For 7 crystals that contain potassium, the table shows minimum direct gap and formation energy. These are results of r2SCAN calculations run in GPAW. Mean atomic mass is not a calculated result. It follows from the formula.

<table>
<tr><th>crystal</th><th>structure</th><th>minimum direct gap (eV)</th><th>mean atomic mass (u)</th><th>formation energy (eV/atom)</th></tr>
<tr><td>RbK2ScCl6</td><td>Fm-3m</td><td>4.62</td><td>42</td><td>−2.28</td></tr>
<tr><td>K2NbSbO6</td><td>Amm2</td><td>2.40</td><td>39</td><td>−2.28</td></tr>
<tr><td>K2SnCl6</td><td>Fm-3m</td><td>2.97</td><td>46</td><td>−1.72</td></tr>
<tr><td>K3SiBr7</td><td>P4/mbm</td><td>2.30</td><td>64</td><td>−1.49</td></tr>
<tr><td>K5LiSe3</td><td>P-62m</td><td>1.86</td><td>49</td><td>−1.18</td></tr>
<tr><td>K5CuS3</td><td>P-62m</td><td>0.89</td><td>39</td><td>−1.01</td></tr>
<tr><td>KSbS2</td><td>C2/c</td><td>1.88</td><td>56</td><td>−0.89</td></tr>
</table>

Crystals with a higher formation energy mostly have a smaller minimum direct gap. One exception: K2SnCl6 has a higher formation energy than K2NbSbO6, −1.72 eV/atom against −2.28 eV/atom, but a larger minimum direct gap, 2.97 eV against 2.40 eV. The minimum direct gap ranges from 0.89 eV for K5CuS3 to 4.62 eV for RbK2ScCl6.